For 14 crystals that contain tantalum, we calculate the effective electron mass and mean nearest-neighbour distance with PBEsol, running the calculations in VASP, and collect the results in the table below.

| crystal | structure | electron mass (mₑ) | mean nearest-neighbour distance (Å) |
|---|---|---|---|
| ScTaSn2O6 | Fm-3m | 0.24 | 2.16 |
| ScTaPb2O6 | Fm-3m | 0.27 | 2.16 |
| SrLi2TaNbO7 | P4/mmm | 0.41 | 2.03 |
| Ta2BiPSe4O4 | Cm | 0.54 | 2.12 |
| TaCuO3 | R-3c | 0.57 | 1.98 |
| Ca3LaTa3O12 | R3m | 0.74 | 2.03 |
| TaAsO5 | C2/c | 0.80 | 1.76 |
| Ba5Ta2Nb2O15 | P-3m1 | 0.80 | 2.09 |
| TaNbAl2O8 | Immm | 0.85 | 1.94 |
| ScTaO4 | I4_1md | 0.88 | 1.98 |
| Ta2AgBiO7 | P4/mmm | 0.90 | 2.10 |
| LuTaO4 | Pmn2_1 | 1.00 | 1.93 |
| Li2TaCo3O8 | R-3m | 1.87 | 1.91 |
| TaAlO4 | C2/c | 2.75 | 1.85 |

Crystals with a larger effective electron mass mostly have a smaller mean nearest-neighbour distance. With an effective electron mass of 0.90 mₑ, Ta2AgBiO7 outranks TaCuO3 at 0.57 mₑ. Its mean nearest-neighbour distance, however, comes out larger: 2.10 Å for Ta2AgBiO7 against 1.98 Å for TaCuO3.